Surface energy, mean nearest-neighbour distance and work function for a set of films with (10-10) faces

Each row gives one of 18 films with (10-10) faces. The columns hold the surface energy, mean nearest-neighbour distance and work function, as calculated with PBE in VASP.

```
crystal,crystal structure,film,surface energy (J/m²),mean nearest-neighbour distance (Å),work function (eV)
PdSb(10-10),NiAs type,3.6 Å,0.6,2.69,4.988
InP(10-10),NiAs type,10.1 Å,0.6,2.75,5.318
FeTe(10-10),NiAs type,3.6 Å,0.5,2.62,4.509
SiPb(10-10),wurtzite,11.5 Å,0.5,2.69,4.458
YSc2N3(10-10),P-3m1,8.5 Å,2.8,2.11,3.682
AuPdSn2(10-10),P-3m1,7.3 Å,0.7,2.73,4.078
NiS(10-10),NiAs type,12.0 Å,0.4,2.34,5.376
CuRhO2(10-10),R-3m,5.4 Å,1.4,1.86,4.994
Hf2TiN3(10-10),P-3m1,5.5 Å,2.5,2.03,3.931
TaSiC2(10-10),P6_3mc,11.1 Å,1.5,1.93,4.023
CoPt(10-10),R-3m,4.7 Å,1.9,2.48,5.056
FeSe(10-10),wurtzite,13.5 Å,-0.4,2.38,5.000
FePd(10-10),R-3m,3.9 Å,1.6,2.50,4.544
VN(10-10),NiAs type,9.5 Å,2.0,2.02,4.227
Pt2B(10-10),P6_3/mmc,5.1 Å,1.1,2.07,5.621
TaAl(10-10),R-3m,5.9 Å,1.9,2.74,4.110
NiTe2(10-10),CdI2 type,13.3 Å,0.4,2.54,4.720
Ti(10-10),hcp,7.6 Å,2.0,2.80,3.817
```

Knowing the mean nearest-neighbour distance of a crystal in this table says little about its surface energy. The mean nearest-neighbour distance hardly separates InP(10-10) (2.75 Å) from TaAl(10-10) (2.74 Å). The surface energy does, with 0.6 J/m² against 1.9 J/m².